**A data brief on crystals that contain aluminium: volume per atom and density**

We calculated the volume per atom and density of 12 crystals that contain aluminium with CHGNet 0.3.0, using the chgnet package. The results are summarized in the table. Unlike the other columns, the mean atomic mass is taken from the formula, not calculated.

| crystal | mean atomic mass (u) | volume per atom (Å³) | density (g/cm³) |
|---|---|---|---|
| GaAlSb2 (Pm) | 85.1 | 29.832 | 4.7 |
| TiAl4 (Immm) | 31.2 | 16.134 | 3.2 |
| ScAlBi2O6 (P4/mmm) | 58.6 | 12.200 | 8.0 |
| Al4Ni3Ag (Cmmm) | 49.0 | 13.150 | 6.2 |
| Be4AlCu (F-43m) | 21.1 | 9.657 | 3.6 |
| AlMo3 (Pm-3n) | 78.7 | 15.543 | 8.4 |
| TaAl3 (I4/mmm) | 65.5 | 16.031 | 6.8 |
| MgZnAl4O8 (F-43m) | 23.3 | 9.742 | 4.0 |
| AlInAsP (Pmm2) | 61.9 | 24.721 | 4.2 |
| Ta3Al3N8 (P-6) | 52.6 | 14.214 | 6.1 |
| AlPd (CsCl type) | 66.7 | 14.560 | 7.6 |
| AlCoAg (P3m1) | 64.6 | 14.555 | 7.4 |

The volume per atom is largest for GaAlSb2 and smallest for Be4AlCu, with values of 29.832 Å³ and 9.657 Å³. As a rule, the volume per atom is larger where the mean atomic mass is higher, though the trend is not strict. Compare AlCoAg with TiAl4: the mean atomic mass is 64.6 u for AlCoAg and 31.2 u for TiAl4, so AlCoAg has the higher mean atomic mass. Its volume per atom, however, is smaller, 14.555 Å³ against 16.134 Å³. AlMo3 and AlInAsP likewise depart from the pattern. The mean atomic mass is higher for AlMo3 (78.7 u) than for AlInAsP (61.9 u), whereas the volume per atom is smaller for AlMo3 (15.543 Å³) than for AlInAsP (24.721 Å³).